The table lists the effective electron mass, band gap and effective hole mass of 7 crystals that contain sulfur, calculated with PBEsol+D3(BJ) in Quantum ESPRESSO. The structures had been relaxed with PBEsol before these calculations. The listed mean atomic mass derives from composition alone, not from the calculations.

```
crystal     structure  electron mass (mₑ)  band gap (eV)  mean atomic mass (u)  hole mass (mₑ)
ZnCd3Se2S2       Cmm2                0.09            0.8                 78.08            0.23
Mg6TeSeS4        P3m1                0.23            1.1                 40.05            0.45
MgCd3Se2S2       Cmm2                0.12            1.2                 72.95            0.33
Mg4Te2SeS          Cm                0.21            1.8                 57.93            0.55
Mg6ZnS7          R-3m                0.40            1.8                 31.12            0.84
KLaS2            R-3m                0.67            2.5                 60.53            0.77
Mg8SeS7          P3m1                0.25            2.7                 31.11            0.71
```

The effective hole mass is largest for Mg6ZnS7, at 0.84 mₑ, and smallest for ZnCd3Se2S2, at 0.23 mₑ. Crystals with a larger effective hole mass tend to have a larger effective electron mass as well. Mg4Te2SeS runs against this trend: its effective hole mass is larger than that of Mg6TeSeS4 (0.55 mₑ against 0.45 mₑ), yet its effective electron mass is smaller (0.21 mₑ against 0.23 mₑ).